The Young's modulus, volume per atom and elastic constant C11 of 18 crystals of space group R3 are shown below. They were computed with SevenNet at the SevenNet-0 level.

```
crystal         Young's modulus (GPa)  volume per atom (Å³)  C11 (GPa)
MgZnSiGeO6                      188.5                 9.719      340.8
Li7HfO6                         105.9                 9.985      125.2
Lu3ScAl2Ga2O12                  196.5                10.908      313.6
Sc2FeRuO6                       133.0                11.353      219.8
Mg2HfSnO6                       203.3                11.636      269.1
AlFeBi2O6                       125.7                11.968      171.0
ScAlSnPbO6                      152.7                12.370      247.2
Fe4Si3Sn                        124.3                12.559      205.7
HfCd2SnO6                       176.2                13.022      271.3
ScRuBi2O6                        93.8                13.370      155.7
LaLuYAlO6                       149.5                13.592      243.6
FeSnBi2O6                        77.4                13.976      152.9
LaYSc2O6                        141.7                14.868      243.0
Ga6AsP5                          80.4                21.297      113.0
Ga5InP6                          80.1                21.685      113.4
GaIn2BiS6                        42.7                22.948       98.0
Si4GeSn3                         40.8                24.054       69.2
MgZn5Te6                         38.6                30.374       61.4
```

The table shows a tendency. The higher the Young's modulus, the higher the elastic constant C11, in most cases. The tendency does not hold for Mg2HfSnO6 and MgZnSiGeO6. The Young's modulus of Mg2HfSnO6 is higher: 203.3 GPa against 188.5 GPa. But its elastic constant C11 is lower: 269.1 GPa against 340.8 GPa. The 12 crystals that contain oxygen have a mean elastic constant C11 of 229.4 GPa. The others have a mean of 110.1 GPa.